We use the unnamed code with PBEsol to calculate the gap between filled and empty levels and distance to the site's neighbours of 9 calcium-doped crystals that contain sulfur. The table shows the results.

```
crystal    crystal structure                      defect  gap between filled and empty levels (eV)  mean distance to neighbours (Å)
CdS                rock salt  Ca-doped, cell of 32 atoms                                      0.10                           2.7732
Cu2ZnSnS4                I-4  Ca-doped, cell of 32 atoms                                      0.00                           2.6404
CuInS2                 I-42d  Ca-doped, cell of 32 atoms                                      0.00                           2.6423
Mg2AlAgS4              I-42m  Ca-doped, cell of 64 atoms                                      2.30                           2.6470
ZnS                 wurtzite  Ca-doped, cell of 36 atoms                                      2.13                           2.6120
ScTlS2              P6_3/mmc  Ca-doped, cell of 32 atoms                                      0.00                           2.9309
PbS                rock salt  Ca-doped, cell of 54 atoms                                      0.33                           2.8622
Na2PS3                  C2/m  Ca-doped, cell of 36 atoms                                      0.00                           2.8320
Sr2GeS4               P2_1/m  Ca-doped, cell of 28 atoms                                      2.15                           2.9462
```

- The largest distance to the site's neighbours we find is that of Ca-doped Sr2GeS4, 2.9462 Å, and the smallest distance to the site's neighbours is that of Ca-doped ZnS, 2.6120 Å.
- For this set of crystals, knowing the distance to the site's neighbours tells us little about the gap between filled and empty levels.
- Ca-doped CuInS2 and Ca-doped Mg2AlAgS4 have nearly the same distance to the site's neighbours (2.6423 Å and 2.6470 Å), but their gaps between filled and empty levels differ clearly (0.00 eV and 2.30 eV).